**Calculated work function and surface energy of films with (110) faces**

For 8 films with (110) faces we compute the work function and surface energy with r2SCAN in the unnamed plane-wave code. The table gives the values.

| crystal | crystal structure | film | work function (eV) | surface energy (J/m²) |
|---|---|---|---|---|
| Sn(110) | fcc | 5.1 Å | 4.31 | 0.29 |
| TiAlAg2(110) | P4/mmm | 4.2 Å | 4.28 | 1.29 |
| CeS(110) | rock salt | 22.1 Å | 2.36 | 1.33 |
| TaAlCu2(110) | P4/mmm | 4.0 Å | 4.29 | 1.85 |
| IrO2(110) | I4_1/amd | 4.1 Å | 5.32 | 2.07 |
| NbO(110) | Pm-3m | 7.9 Å | 3.23 | 2.43 |
| Ti2N(110) | rutile | 3.5 Å | 3.72 | 2.57 |
| Mo(110) | bcc | 11.1 Å | 4.50 | 3.08 |

The surface energy does not follow the work function in any clear way across these crystals. The largest value of the work function belongs to IrO2(110) (5.32 eV) and the smallest to CeS(110) (2.36 eV). Close values of the work function (4.31 eV for Sn(110), 4.29 eV for TaAlCu2(110)) do not bring close values of the surface energy, which are 0.29 J/m² and 1.85 J/m².